Using VASP with TM, we obtained the minimum direct gaps of 7 crystals that contain tellurium, listed in the table below. All crystals entered the calculations in structures previously relaxed with HSE06. The mean atomic mass listed here is derived from the formula rather than calculated.

```
crystal	minimum direct gap (eV)	mean atomic mass (u)
Sc6TeO12 (R-3)	4.0	31
GaBiTeO6 (P312)	2.8	56
AlGaTeS2 (Pmm2)	2.6	58
ZnBeTe2 (I-42d)	2.1	82
AlCuTe2 (I-42d)	1.4	86
ZnAlSbTe (R3m)	1.4	85
Sn2Te5 (C2/m)	0.7	125
```

The minimum direct gap and the mean atomic mass tend to move in opposite directions. Where the minimum direct gap is larger, the mean atomic mass is mostly lower. At the top of the minimum direct gap range stands Sc6TeO12 with 4.0 eV. At the bottom stands Sn2Te5 with 0.7 eV.